The table below lists the net spin moment per atom, bulk modulus and lattice parameter a of 8 crystals of the Cu3Au type. All values were calculated with PBEsol in the unnamed plane-wave code.

```
crystal,net moment per atom (μB),bulk modulus (GPa),a (Å)
Co3W,0.139,305.03,3.55
GdIn3,1.741,60.81,4.58
TiCu3,0.215,146.78,3.72
CuRu3,0.358,283.57,3.74
MnCo3,0.328,187.59,3.44
FeCu3,0.652,166.55,3.58
TmMg3,0.318,33.07,4.67
FeNi3,1.177,228.11,3.49
```

Of all crystals in the table, GdIn3 has the largest net spin moment per atom, at 1.741 μB, and Co3W the smallest, at 0.139 μB. Between the bulk modulus and the net spin moment per atom, no consistent trend can be seen here.